For 9 crystals of space group Immm that contain sulfur, I computed the Poisson's ratio, shear modulus, lattice parameter a and lattice parameter b with MACE at the MACE-MPA-0 level, and the results are collected in the following table.

```
crystal    Poisson's ratio  shear modulus (GPa)   a (Å)  b (Å)
Sc3SN2              0.2083               104.69  3.2753   4.84
Sc3S2N              0.2130                70.14  3.4319   5.01
Sc2TeS2             0.2138                30.25  3.9119   5.17
Ca2MgS3             0.2272                40.04  3.9167   5.61
Sr2CuS2O            0.3393                22.09  3.9232   4.42
MgPb2Se2S           0.2900                23.26  4.0851   6.05
GePb2Se2S           0.2954                23.93  4.1775   6.04
CdPb2Se2S           0.3064                20.94  4.1791   6.11
CaS2                0.3391                16.52  4.9811   5.22
```

The shear modulus is highest for Sc3SN2 and lowest for CaS2, with values of 104.69 GPa and 16.52 GPa. As a tendency, the shear modulus and the lattice parameter a run in opposite directions: the crystals whose shear modulus is higher mostly have a lattice parameter a that is smaller. GePb2Se2S does not fit this tendency: its shear modulus is higher than that of Sr2CuS2O (23.93 GPa against 22.09 GPa), yet its lattice parameter a is larger (4.1775 Å against 3.9232 Å). Taking the 3 crystals that contain scandium as a group, I obtain a mean shear modulus of 68.36 GPa, against 24.46 GPa for all other entries.